Below are calculated values of volume per atom and density for 7 crystals of space group I4/mmm. The calculations used PBEsol in VASP. Unlike the other columns, the mean atomic mass follows directly from the formula.

| crystal | mean atomic mass (u) | volume per atom (Å³) | density (g/cm³) |
|---|---|---|---|
| LiCl | 21.20 | 19.89 | 1.8 |
| Si2N | 23.39 | 12.90 | 3.0 |
| TiAl3 | 32.20 | 15.59 | 3.4 |
| Ti | 47.87 | 16.54 | 4.8 |
| LaC2 | 54.31 | 16.49 | 5.5 |
| Mn | 54.94 | 10.34 | 8.8 |
| Os | 190.23 | 13.96 | 22.6 |

Ranking the table by density gives the same sequence as ranking it by mean atomic mass, without exception.